Below are minimum direct gap and lattice parameter c of 7 crystals of space group I-42d that contain oxygen, all computed with PBEsol using VASP 6.6.1.

```
crystal   minimum direct gap (eV)  c (Å)
CO2                          7.99   5.94
Mg2SiO4                      4.70   6.38
Zn2SnO4                      0.88   6.58
SrGeH2O4                     4.29   6.70
Mg2TiO4                      4.30   6.95
BeSnO2                       0.80   7.08
MgZnO2                       1.93   9.19
```

Broadly, a crystal with a larger lattice parameter c has a smaller minimum direct gap. An exception: Mg2TiO4 has the larger lattice parameter c (6.95 Å against 6.58 Å for Zn2SnO4) but a larger minimum direct gap (4.30 eV against 0.88 eV). Mg2TiO4 and BeSnO2 have nearly the same lattice parameter c (6.95 Å, 7.08 Å) but clearly different minimum direct gaps (4.30 eV, 0.80 eV).